## Crystals of space group Fm-3m, calculated elastic constant C44, volume per atom and elastic constant C12

Below are elastic constant C44, volume per atom and elastic constant C12 of 8 crystals of space group Fm-3m. All values were calculated with MACE-MPA-0 in MACE 0.3.16.

| crystal | C44 (GPa) | volume per atom (Å³) | C12 (GPa) |
|---|---|---|---|
| NiW3 | 89.84 | 14.85 | 247 |
| Co21Ni2B6 | 102.99 | 9.79 | 169 |
| Ti3Ta | 33.73 | 17.19 | 117 |
| Ba2HfTiO6 | 101.70 | 13.96 | 102 |
| Au3Sn | 14.72 | 19.77 | 97 |
| Ba2ZrSnO6 | 79.96 | 15.00 | 81 |
| PrMg3 | 35.10 | 25.41 | 27 |
| Cs2TeI6 | 4.57 | 49.58 | 6 |

On the whole, volume per atom runs against elastic constant C44: the higher the elastic constant C44, the smaller the volume per atom, with exceptions. PrMg3 and Ti3Ta go against this: PrMg3 has the higher elastic constant C44 (35.10 GPa against 33.73 GPa) but the larger volume per atom (25.41 Å³ against 17.19 Å³). Volume per atom is largest for Cs2TeI6 (49.58 Å³) and smallest for Co21Ni2B6 (9.79 Å³).